For 9 crystals of two elements we calculated the elastic constant C12, elastic constant C11 and formation energy with PBE in the unnamed plane-wave code, and the table collects the results.

| crystal | structure | C12 (GPa) | C11 (GPa) | formation energy (eV/atom) |
|---|---|---|---|---|
| ZrO2 | P4_2/nmc | 211 | 335.8 | -3.3847 |
| NbN | WC type | 204 | 566.0 | -1.1360 |
| TiO2 | P4_2/mnm | 169 | 258.4 | -3.0168 |
| CoSi | P2_13 | 146 | 365.6 | -0.6046 |
| Co2Si | antifluorite | 139 | 280.0 | -0.1955 |
| TiCu | NiAs type | 114 | 110.8 | 0.3269 |
| V2Al | P4_2/mnm | 104 | 268.3 | -0.1866 |
| ZnS | P6_3mc | 52 | 116.8 | -0.8208 |
| La2Sn | P6_3/mmc | 45 | 67.2 | -0.5978 |

As a rough pattern, crystals with a higher formation energy tend to have a lower elastic constant C12, though not every pair follows it. One pair that breaks the pattern is Co2Si and ZnS. The formation energy of Co2Si is -0.1955 eV/atom and that of ZnS is -0.8208 eV/atom, yet the elastic constant C12 of Co2Si, 139 GPa, is higher than the 52 GPa of ZnS. For CoSi and La2Sn the formation energy is almost equal, -0.6046 eV/atom versus -0.5978 eV/atom. The elastic constant C12 is not: 146 GPa versus 45 GPa.